The table below lists the volume per atom and lattice parameter c of 8 crystals of space group Pmc2_1 that contain nickel, as calculated with PBE in Quantum ESPRESSO 7.5.

```
crystal  volume per atom (Å³)   c (Å)
YHfCoNi                  17.8  6.5675
NiIrSi2                  13.4  5.4251
AlNi2As                  13.6  5.3214
NiPtGe2                  15.3  5.5810
CoNiSi2                  11.9  5.2389
NiPdSi2                  13.6  5.4120
Ni2SiGe                  13.0  5.2935
NiPtSi2                  13.8  5.3997
```

The largest volume per atom in the table was that of YHfCoNi (17.8 Å³), and the smallest was that of CoNiSi2 (11.9 Å³). A larger lattice parameter c was usually found in the crystals whose volume per atom was larger. One exception was NiPtSi2, whose volume per atom of 13.8 Å³ was larger than the 13.4 Å³ of NiIrSi2, while its lattice parameter c, 5.3997 Å, was smaller than that of NiIrSi2, 5.4251 Å.

As is usual for PBE, the volumes were expected to be slightly too large and the densities therefore slightly too low.